Computed density of states near the Fermi level and Fermi velocity for crystals with the hcp structure

Using FLEUR MaX-R8.1 with PBEsol, we computed the density of states near the Fermi level and Fermi velocity of 13 crystals with the hcp structure, and the table reports the results. All structures used here were relaxed beforehand with r2SCAN.

| crystal | DOS within 0.2 eV of the Fermi level (states/eV per atom) | mean Fermi velocity (×10⁵ m/s) |
|---|---|---|
| Hf | 0.8 | 3.91 |
| Al | 0.4 | 15.00 |
| Sn | 0.5 | 12.49 |
| In | 0.5 | 13.37 |
| Ag | 0.3 | 13.36 |
| Nb | 1.4 | 4.76 |
| Zr | 1.1 | 3.15 |
| Au | 0.3 | 12.84 |
| Sc | 2.0 | 2.27 |
| Cu | 0.3 | 9.46 |
| Ir | 1.2 | 5.33 |
| Cd | 0.2 | 14.13 |
| W | 1.0 | 5.31 |

Crystals with a higher Fermi velocity tend to have a lower density of states near the Fermi level, although the trend is not strict. In runs against this trend. Its Fermi velocity is higher than that of Cu (13.37 ×10⁵ m/s against 9.46 ×10⁵ m/s), yet its density of states near the Fermi level is higher (0.5 states/eV per atom against 0.3 states/eV per atom). The highest Fermi velocity in the table belongs to Al (15.00 ×10⁵ m/s), and the lowest to Sc (2.27 ×10⁵ m/s).